## Lattice parameter c, volume per atom and lattice parameter b for a set of crystals of space group Pmm2 that contain iodine

For 9 crystals of space group Pmm2 that contain iodine, the lattice parameter c, volume per atom and lattice parameter b were calculated with PET-OMAD-S in UPET and collected in the table below.

| crystal | c (Å) | volume per atom (Å³) | b (Å) |
|---|---|---|---|
| SrCaPI | 7.2863 | 41.3 | 4.81 |
| CuAuIBr | 6.0563 | 27.1 | 4.26 |
| BaPbPI | 8.3498 | 46.3 | 5.15 |
| ZnHgPI | 6.1847 | 28.0 | 4.42 |
| BaCaAsI | 7.4371 | 46.4 | 5.10 |
| SrCaAsI | 7.2128 | 43.2 | 4.92 |
| BaCaPI | 7.5808 | 44.4 | 4.95 |
| BaCaIN | 7.7381 | 32.7 | 4.25 |
| SrPbAsI | 8.2684 | 45.3 | 5.04 |

At the two ends of the range of lattice parameter b stood BaPbPI with 5.15 Å and BaCaIN with 4.25 Å. Where the volume per atom was larger, the lattice parameter b was mostly larger too.

Not every pair followed it. BaCaAsI had a larger volume per atom than BaPbPI (46.4 Å³ against 46.3 Å³), but a lattice parameter b of 5.10 Å, which was smaller than the 5.15 Å of BaPbPI. Of the crystals in the table, 3 contain arsenic. Their mean lattice parameter b was 5.02 Å, against 4.64 Å for the others.